# Results for crystals of three elements, mean nearest-neighbour distance and formation energy

Below are the mean nearest-neighbour distance and formation energy for 14 crystals of three elements, calculated with PBEsol as implemented in VASP. The mean atomic mass does not depend on the calculations at all, as it is fixed by the formula.

<table>
<tr><th>crystal</th><th>structure</th><th>mean nearest-neighbour distance (Å)</th><th>formation energy (eV/atom)</th><th>mean atomic mass (u)</th></tr>
<tr><td>TiSiO4</td><td>C2</td><td>1.6662</td><td>−2.9460</td><td>23</td></tr>
<tr><td>WPN3</td><td>Amm2</td><td>1.7097</td><td>−0.4295</td><td>51</td></tr>
<tr><td>WSiO4</td><td>Pnna</td><td>1.8177</td><td>−1.9569</td><td>46</td></tr>
<tr><td>Co3Ni3N2</td><td>P312</td><td>1.8420</td><td>−0.0570</td><td>48</td></tr>
<tr><td>SiPb2N4</td><td>I-42d</td><td>1.8805</td><td>0.2744</td><td>71</td></tr>
<tr><td>LaNbO4</td><td>P2_1</td><td>1.9998</td><td>−3.1830</td><td>49</td></tr>
<tr><td>HfCrN2</td><td>P-6m2</td><td>2.1021</td><td>−0.9872</td><td>65</td></tr>
<tr><td>CoRuSi2</td><td>P4mm</td><td>2.3191</td><td>−0.5123</td><td>54</td></tr>
<tr><td>Ni6SbSe2</td><td>I4mm</td><td>2.3897</td><td>−0.2356</td><td>70</td></tr>
<tr><td>HfCo6Ge6</td><td>P6/mmm</td><td>2.4235</td><td>−0.4000</td><td>74</td></tr>
<tr><td>LaAlS3</td><td>R-3c</td><td>2.4707</td><td>−1.6124</td><td>52</td></tr>
<tr><td>Y3GaC</td><td>Pm-3m</td><td>2.6019</td><td>−0.5193</td><td>70</td></tr>
<tr><td>TaNiSi2</td><td>P4/mmm</td><td>2.6131</td><td>−0.3390</td><td>74</td></tr>
<tr><td>ZnPbTe2</td><td>P-4m2</td><td>2.7711</td><td>−0.1815</td><td>132</td></tr>
</table>

Looking at the mean nearest-neighbour distance, the extremes are ZnPbTe2 at 2.7711 Å and TiSiO4 at 1.6662 Å. On the whole, a higher mean atomic mass goes along with a larger mean nearest-neighbour distance in this set. One pair that goes against the trend is SiPb2N4 and LaAlS3. The mean atomic mass is 71 u for SiPb2N4 and 52 u for LaAlS3, while the mean nearest-neighbour distance is 1.8805 Å and 2.4707 Å, so the mean nearest-neighbour distance of SiPb2N4 is smaller despite its higher mean atomic mass. SiPb2N4 and Y3GaC have nearly the same mean atomic mass (71 u and 70 u), yet their mean nearest-neighbour distance differs clearly, at 1.8805 Å and 2.6019 Å.